Computed mean nearest-neighbour distance, density and band gap of selected crystals that contain oxygen

For each of 17 crystals that contain oxygen, the table records the mean nearest-neighbour distance, density and band gap as calculated with LDA+U in SIESTA 5.4.2.

```
crystal,mean nearest-neighbour distance (Å),density (g/cm³),band gap (eV)
Ca3MnO4 (C2/m),2.29,4.0,2.4
Ba3TiO5 (I4/mcm),2.21,6.0,2.4
MnO (R-3m),2.19,5.6,1.8
Sr2SnO4 (Cmce),2.14,5.8,2.9
PbTiO3 (cubic perovskite),2.12,8.4,1.9
Sr2TiO4 (I4/mmm),2.09,5.2,2.3
TiO2 (fluorite),2.07,4.8,1.7
Rb2NaTi2AgO6 (C2),2.07,4.7,2.6
Ca3TiO5 (I4/mcm),2.05,3.7,2.8
SnO2 (Pbcn),2.04,7.0,1.0
TiMn2SnO6 (R3),2.00,5.6,1.8
BaSrCu4O4 (I-4m2),1.96,6.2,2.0
Ta3NbN4O4 (Cm),1.93,8.0,1.9
MgTiO3 (R-3),1.92,3.9,3.8
TiWO5 (I4mm),1.84,4.3,0.7
CrW2MoO12 (Amm2),1.76,5.6,0.3
SiO2 (Pbcn),1.75,4.4,6.0
```

Of the crystals listed, Ca3MnO4 has the largest mean nearest-neighbour distance, at 2.29 Å, and SiO2 the smallest, at 1.75 Å. Within this set, knowing the density of a crystal says little about its mean nearest-neighbour distance.